### Crystals of space group Fmm2 that contain lead and their band gap, lattice parameter b and lattice parameter c

We calculated band gap, lattice parameter b and lattice parameter c for 6 crystals of space group Fmm2 that contain lead with r2SCAN, using the unnamed code, and put the results in the table below. The mean atomic mass follows directly from the chemical formula, so no calculation was needed for it.

| crystal | mean atomic mass (u) | band gap (eV) | b (Å) | c (Å) |
|---|---|---|---|---|
| Co2SnPb3 | 143.0 | 0.0 | 9.16 | 9.34 |
| Co2Sn3Pb | 113.5 | 0.0 | 9.09 | 8.97 |
| ZnCu2PbSe2S2 | 77.7 | 0.0 | 7.99 | 11.18 |
| Pb2SeS3 | 98.3 | 0.2 | 8.82 | 8.82 |
| Hg2Pb2Te3Se | 159.7 | 0.2 | 9.64 | 14.08 |
| Hg2Pb2TeSe3 | 147.5 | 0.4 | 9.39 | 13.53 |

In most cases, a crystal with a larger lattice parameter b also has a larger lattice parameter c. Co2Sn3Pb and ZnCu2PbSe2S2 don't follow the trend. The lattice parameter b of Co2Sn3Pb is 9.09 Å, that of ZnCu2PbSe2S2 7.99 Å, yet Co2Sn3Pb has the smaller lattice parameter c: 8.97 Å against 11.18 Å.